**Band gaps for a set of crystals that contain selenium**

The table below lists the band gaps of 6 crystals that contain selenium, calculated with M11 in VASP. The relaxation of the structures was carried out with PBEsol, before the calculations reported here. The mean atomic mass is not a result of the calculations. It follows directly from the formula.

```
crystal,structure,mean atomic mass (u),band gap (eV)
Li2Se,Pn-3m,30.95,7.9
Au2Se,Pn-3m,157.64,7.9
Ag2Se,Pn-3m,98.24,7.5
Na2Se,Pn-3m,41.65,6.5
ZnHgSeS,P3m1,94.25,5.6
LiTaSe3,R3c,84.96,5.0
```

We see no clear connection between the band gap and the mean atomic mass among these crystals.